Elastic constant C44, Young's modulus and volume per atom for a set of crystals that contain copper

Here we look at 6 crystals that contain copper. Their elastic constant C44, Young's modulus and volume per atom were calculated in VASP with PBE, and the table below shows the results.

| crystal | structure | C44 (GPa) | Young's modulus (GPa) | volume per atom (Å³) |
|---|---|---|---|---|
| Cu2Se | antifluorite | 11.43 | 16.7 | 16.60 |
| NiCu2 | fluorite | 14.44 | 28.0 | 13.81 |
| Cu2SeO | P-4m2 | 2.31 | 28.4 | 15.57 |
| FeCu3 | Cu3Au type | 41.41 | 74.8 | 12.15 |
| Ni2CuSb | Heusler | 76.66 | 77.0 | 13.48 |
| MnCu3 | Cu3Au type | 76.74 | 126.8 | 12.72 |

There is a general tendency in the table for the volume per atom to decrease as the Young's modulus increases. You can see an exception in Cu2SeO and NiCu2: Cu2SeO has the higher Young's modulus of the two, 28.4 GPa compared with 28.0 GPa, and still its volume per atom (15.57 Å³) is larger than that of NiCu2 (13.81 Å³). The volume per atom is largest for Cu2Se, at 16.60 Å³, and smallest for FeCu3, at 12.15 Å³.